The table lists 8 crystals of space group R-3m together with their Fermi velocity and density of states near the Fermi level, calculated with WC in FLEUR. All calculations use structures relaxed beforehand with PBE. Mean atomic masses are included for reference. They are fixed by the formula and are not calculated quantities.

```
crystal  mean Fermi velocity (×10⁵ m/s)  DOS within 0.2 eV of the Fermi level (states/eV per atom)  mean atomic mass (u)
ScAlAs2                           4.785                                                        0.2                    55
Cd2AsCl                           5.675                                                        0.2                    84
TaCu                              5.130                                                        0.8                   122
TiCo                              3.614                                                        1.1                    53
TiAl                              2.855                                                        1.1                    37
TiPt                              3.319                                                        1.3                   121
YSc                               2.614                                                        1.7                    67
PrY                               0.770                                                        6.3                   115
```

The Fermi velocity and the density of states near the Fermi level tend to move in opposite directions across the table. The tendency does not hold for TaCu and ScAlAs2. With a Fermi velocity of 5.130 ×10⁵ m/s, TaCu exceeds ScAlAs2 (4.785 ×10⁵ m/s), but the density of states near the Fermi level of TaCu, 0.8 states/eV per atom, is higher than that of ScAlAs2, 0.2 states/eV per atom.